# Calculated densities of states near the Fermi level for crystals that contain hafnium

The table holds calculated densities of states near the Fermi level. It covers 11 crystals that contain hafnium. The calculations used MS2 in GPAW 26.7.0. The geometries come from an earlier relaxation with r2SCAN. The mass column needs no calculation. The formula fixes it.

| crystal | structure | mean atomic mass (u) | DOS within 0.2 eV of the Fermi level (states/eV per atom) |
|---|---|---|---|
| HfTiC2 | R-3m | 62.6 | 0.13 |
| HfTiN2 | P4/mmm | 63.6 | 0.39 |
| HfB2 | P6/mmm | 66.7 | 0.10 |
| HfGeN2 | P4/mmm | 69.8 | 0.36 |
| Hf2Si3Ge | C2 | 85.6 | 0.30 |
| ZrHfTa2Si4 | Pmm2 | 93.0 | 0.42 |
| BaHfGe2Cl | Cc | 99.3 | 0.37 |
| Hf2P | P-62m | 129.3 | 0.64 |
| Hf3Ge2 | P4/mbm | 136.1 | 0.69 |
| Hf3Cu | Cu3Au type | 149.8 | 1.35 |
| HfW | R-3m | 181.2 | 1.32 |

The density of states near the Fermi level is highest for Hf3Cu, 1.35 states/eV per atom, and lowest for HfB2, 0.10 states/eV per atom. As a rule, the density of states near the Fermi level is higher where the mean atomic mass is higher. The rule is not strict. Compare Hf2Si3Ge and HfTiN2. The mean atomic mass of Hf2Si3Ge is higher: 85.6 u against 63.6 u. But its density of states near the Fermi level is lower: 0.30 states/eV per atom against 0.39 states/eV per atom.